The table below lists lattice parameter c and elastic constant C13 for 8 crystals of space group R3c that contain oxygen, calculated with SevenNet-l3i5 in SevenNet.

| crystal | c (Å) | C13 (GPa) |
|---|---|---|
| RuBiO3 | 13.343 | 112.91 |
| ScInO3 | 14.605 | 110.35 |
| ZnSiO3 | 12.540 | 115.71 |
| TiIrO3 | 15.439 | 251.30 |
| InFeO3 | 14.177 | 113.42 |
| TiAlO3 | 13.381 | 136.77 |
| HfZnO3 | 14.426 | 92.76 |
| AlInO3 | 13.533 | 82.42 |

The values of the elastic constant C13 and of the lattice parameter c appear unrelated in this table. The largest lattice parameter c in the table is that of TiIrO3, at 15.439 Å, and the smallest is that of ZnSiO3, at 12.540 Å.